What follows are the calculated change in volume per atom, distance to the site's neighbours and substitution energy of 15 point defects in crystals that contain selenium. The method was MACE-MPA-0+D3(BJ), and the program was MACE.

```
crystal     crystal structure                                                              defect  change in volume (%)  mean distance to neighbours (Å)  substitution energy (eV)
Cd2SeSO8                   Pm                                          In-doped, cell of 24 atoms                -1.101                            2.219                     -0.30
MoSe2                P6_3/mmc                                           S-doped, cell of 24 atoms                -0.738                            2.416                     -0.38
In5AgSe4S4              P-42m                                          Zn-doped, cell of 28 atoms                -2.446                            2.428                      0.20
GaInSeS                  P3m1                                          Zn-doped, cell of 32 atoms                 0.750                            2.446                      0.22
Ga3Te2Se                 C2/m                                          Fe-doped, cell of 36 atoms                -0.068                            2.485                      1.50
Ga2SeS                    R3m                                          Cl-doped, cell of 32 atoms                -0.181                            2.492                      0.17
WMoSe4                   C2/m                                           V-doped, cell of 24 atoms                -0.230                            2.493                      0.20
W3MoTe2Se6               P3m1                                          As-doped, cell of 48 atoms                -0.165                            2.539                     -0.30
Cd2TeSe                  P3m1                                          Zn-doped, cell of 32 atoms                -1.374                            2.609                     -0.13
WMo3Se2S6                Pmm2                                          Br-doped, cell of 24 atoms                 1.763                            2.624                      0.46
GaSe                      R3m  Bi-doped, +2% biaxial strain in the (0001) plane, cell of 28 atoms                 0.521                            2.683                      1.79
Mo4Se3S5                 P3m1                                          Sb-doped, cell of 36 atoms                 1.153                            2.739                      2.12
WMo3Te2Se6               P3m1                                           I-doped, cell of 36 atoms                 1.113                            2.758                      0.42
Cd4Hg2SeS5               P3m1                                          Bi-doped, cell of 36 atoms                 0.999                            2.807                      0.44
Sb4Se3S3                   Pm                                          Te-doped, cell of 40 atoms                 1.037                            2.928                      0.46
```

The change in volume per atom and the distance to the site's neighbours mostly move together. A larger change in volume per atom usually comes with a larger distance to the site's neighbours. Compare Zn-doped GaInSeS with Zn-doped Cd2TeSe. The change in volume per atom is 0.750 % for Zn-doped GaInSeS and -1.374 % for Zn-doped Cd2TeSe. The distance to the site's neighbours is 2.446 Å for Zn-doped GaInSeS and 2.609 Å for Zn-doped Cd2TeSe. So Zn-doped GaInSeS has the larger change in volume per atom but the smaller distance to the site's neighbours.

No defect here is charged. Atoms added or removed are exchanged with the pure elements.